# Computed densities of states near the Fermi level for crystals of space group P6_3/mmc

Below are 10 crystals of space group P6_3/mmc. Their densities of states near the Fermi level were calculated with LDA (VWN). The program was FLEUR MaX-R8.1. These calculations start from structures relaxed with r2SCAN. Unlike the other values, the mean atomic mass is fixed by the formula.

```
crystal  mean atomic mass (u)  DOS within 0.2 eV of the Fermi level (states/eV per atom)
V2GeC                      47                                                       0.66
Sc2Ga                      53                                                       1.46
Zr2CS                      57                                                       0.21
Ti3Sn                      66                                                       1.06
Nb2GeC                     68                                                       0.37
InNi2                      77                                                       0.69
Nb2SnC                     79                                                       0.44
Ti3Pb                      88                                                       1.16
Nb2PbC                    101                                                       0.46
Hf3C2                     112                                                       0.26
```

Compare the mean atomic mass with the density of states near the Fermi level. No clear pattern appears. In Nb2GeC 0.37 states/eV per atom, Nb2SnC 0.44 states/eV per atom, Nb2PbC 0.46 states/eV per atom, one element moves down its group. The density of states near the Fermi level increases every time. Split the table into two groups. The 6 crystals that contain carbon have a mean density of states near the Fermi level of 0.40 states/eV per atom. The rest have a mean of 1.09 states/eV per atom.